Table of Young's modulus, elastic constant C44 and elastic constant C12, crystals of three elements

Below are the Young's modulus, elastic constant C44 and elastic constant C12 of 7 crystals of three elements, each obtained from a vdW-DF2 calculation in VASP 6.6.1.

| crystal | structure | Young's modulus (GPa) | C44 (GPa) | C12 (GPa) |
|---|---|---|---|---|
| CSO | R3m | 10.07 | 2.2 | 6.1 |
| SeCO | R3m | 10.15 | 2.4 | 4.8 |
| MnNiF6 | R-3 | 83.05 | 53.3 | −2.4 |
| LiBS2 | I-42d | 102.19 | 59.4 | 28.1 |
| Si7PbC8 | F-43m | 346.34 | 179.8 | 90.5 |
| Si7SnC8 | F-43m | 370.10 | 196.9 | 94.1 |
| Si7GeC8 | F-43m | 407.95 | 222.4 | 95.8 |

Si7GeC8 has the highest elastic constant C12 in the table (95.8 GPa), and MnNiF6 has the lowest elastic constant C12 (−2.4 GPa). In most cases, the elastic constant C12 is higher where the Young's modulus is higher. MnNiF6 runs against this: its Young's modulus is higher than that of CSO (83.05 GPa against 10.07 GPa), yet its elastic constant C12 is lower (−2.4 GPa against 6.1 GPa). Mean elastic constant C12: 93.5 GPa for the 3 crystals that contain silicon, 9.2 GPa for the rest.